Table of mean nearest-neighbour distance and formation energy, crystals that contain oxygen

Calculation setup: PBE, code VASP 6.6.1. The table gives mean nearest-neighbour distance and formation energy for 8 crystals that contain oxygen.

| crystal | mean nearest-neighbour distance (Å) | formation energy (eV/atom) |
|---|---|---|
| MgBeO2 (P3m1) | 1.749 | -2.53 |
| Ba2ZrTiO6 (P4/mmm) | 2.201 | -3.21 |
| K2Si2Sn2O7 (P-3m1) | 1.921 | -2.22 |
| YTaO4 (P2_1/c) | 2.027 | -3.23 |
| Mg2TiSnO6 (P4mm) | 1.934 | -2.25 |
| LiLaO2 (P3m1) | 2.201 | -2.72 |
| FeCoW2O8 (P2) | 1.904 | -1.74 |
| Sr2NbInO6 (Fm-3m) | 2.186 | -2.59 |

Of all entries, FeCoW2O8 has the highest formation energy, at -1.74 eV/atom. YTaO4 has the lowest, at -3.23 eV/atom. There is an inverse tendency between formation energy and mean nearest-neighbour distance. Where the formation energy is higher, the mean nearest-neighbour distance is mostly smaller.

The tendency breaks for K2Si2Sn2O7 and MgBeO2. Although the formation energy of K2Si2Sn2O7 (-2.22 eV/atom) is higher than that of MgBeO2 (-2.53 eV/atom), the mean nearest-neighbour distance of K2Si2Sn2O7 (1.921 Å) is larger than that of MgBeO2 (1.749 Å). Another case of this kind concerns LiLaO2 and YTaO4. Of the two, LiLaO2 has the higher formation energy, -2.72 eV/atom as opposed to -3.23 eV/atom, whereas its mean nearest-neighbour distance is larger: 2.201 Å against 2.027 Å for YTaO4.